The numbers in this table are calculated, not measured: effective electron mass, volume per atom and band gap for 12 crystals of two elements, from r2SCAN runs in the unnamed code. Mean atomic mass is worked out from the formula, not computed in the runs.

\begin{tabular}{lrrrrr}
\hline
crystal & structure & mean atomic mass (u) & electron mass (mₑ) & volume per atom (Å³) & band gap (eV) \\
\hline
Ta2S5 & C2/c & 75 & 0.28 & 21.9 & 0.628 \\
Cu2S & P4\_32\_12 & 53 & 0.28 & 14.6 & 0.888 \\
Sb2O5 & P2\_1/c & 46 & 0.25 & 11.4 & 1.045 \\
SnO2 & P2\_1/c & 50 & 0.25 & 13.9 & 1.114 \\
MnO2 & P4\_2nm & 29 & 1.28 & 9.2 & 1.131 \\
Be3P2 & Ia-3 & 18 & 0.30 & 13.2 & 1.221 \\
Pb3O4 & P4\_2/mbc & 98 & 0.39 & 18.8 & 1.526 \\
Be2C & antifluorite & 10 & 0.29 & 6.7 & 1.532 \\
GeC7 & P-43m & 20 & 0.41 & 7.1 & 2.645 \\
Li2O & antifluorite & 10 & 0.51 & 8.0 & 5.768 \\
Al2O3 & Pna2\_1 & 20 & 0.39 & 9.0 & 5.993 \\
SiO2 & I4/mmm & 20 & 0.61 & 17.4 & 6.075 \\
\hline
\end{tabular}

On the whole, crystals with a larger effective electron mass also have a larger band gap, though not every pair follows this. MnO2 and Al2O3 don't fit this. The effective electron mass of MnO2 is larger (1.28 mₑ vs. 0.39 mₑ), but its band gap of 1.131 eV is smaller than the 5.993 eV of Al2O3.